# Arsenic-doped crystals: maximum gap near the Fermi level and substitution energy

The table below lists maximum gap near the Fermi level and substitution energy for 8 arsenic-doped crystals, all calculated with r2SCAN in VASP.

| crystal | crystal structure | defect | max. gap near the Fermi level (eV) | substitution energy (eV) |
|---|---|---|---|---|
| ZnHgS2 | P3m1 | As-doped, cell of 36 atoms | 0.3 | 1.67 |
| HgCdTe2 | P-4m2 | As-doped, cell of 32 atoms | 0.3 | 1.17 |
| ZnS | P6_3mc | As-doped, cell of 48 atoms | 1.3 | 4.25 |
| GaAlN2 | Cm | As-doped, cell of 24 atoms | 1.8 | 4.87 |
| BN | wurtzite | As-doped, cell of 72 atoms | 4.6 | 10.00 |
| Ge4Te3Se | Cm | As-doped, cell of 24 atoms | 0.3 | 0.46 |
| Mg2CdSe3 | Cc | As-doped, cell of 36 atoms | 1.5 | 2.88 |
| SnO2 | Pa-3 | As-doped, cell of 24 atoms | 0.6 | 7.14 |

The substitution energy and the maximum gap near the Fermi level mostly rise together in this table. As-doped SnO2 runs against this tendency: its substitution energy of 7.14 eV is higher than that of As-doped Mg2CdSe3 (2.88 eV), yet its maximum gap near the Fermi level, 0.6 eV, is smaller than the 1.5 eV of As-doped Mg2CdSe3.

For these energies, the defects are taken as neutral and atoms are exchanged with the pure elements.